**Table of computed maximum atomic spin moment and formation energy for crystals that contain vanadium**

Below we give the maximum atomic spin moment and formation energy for 10 crystals that contain vanadium, as calculated with PBEsol in VASP.

| crystal | max. spin moment of an atom (μB) | formation energy (eV/atom) |
|---|---|---|
| V2CdSe4 (spinel) | 1.919 | -0.57 |
| Zr2HfVN4 (Pmm2) | 1.061 | -1.72 |
| VMnCr4O8 (F-43m) | 4.202 | -1.85 |
| V2AsPO8 (I-4) | 1.768 | -1.88 |
| Ba2VSbO6 (P4/mmm) | 1.301 | -2.42 |
| TiV3O8 (C2/m) | 0.975 | -2.62 |
| Nb3VO8 (C2/m) | 1.792 | -2.63 |
| TiVO4 (P-42_1m) | 0.925 | -2.79 |
| Ti3VO8 (Cm) | 0.861 | -2.96 |
| Hf3VO8 (Pmmm) | 1.055 | -3.21 |

V2CdSe4 has the highest formation energy in the table (-0.57 eV/atom), and Hf3VO8 has the lowest formation energy (-3.21 eV/atom). A higher formation energy mostly goes with a larger maximum atomic spin moment in this set.

Zr2HfVN4 and Nb3VO8 illustrate a departure: the formation energy is -1.72 eV/atom for Zr2HfVN4 and -2.63 eV/atom for Nb3VO8, but the maximum atomic spin moment of Zr2HfVN4 (1.061 μB) is smaller than that of Nb3VO8 (1.792 μB). We split the table into the 3 crystals that contain titanium and the others. Their mean formation energy is -2.79 eV/atom and -2.04 eV/atom, respectively. With almost equal formation energy, -1.85 eV/atom for VMnCr4O8 and -1.88 eV/atom for V2AsPO8, the two crystals still differ clearly in maximum atomic spin moment: 4.202 μB against 1.768 μB.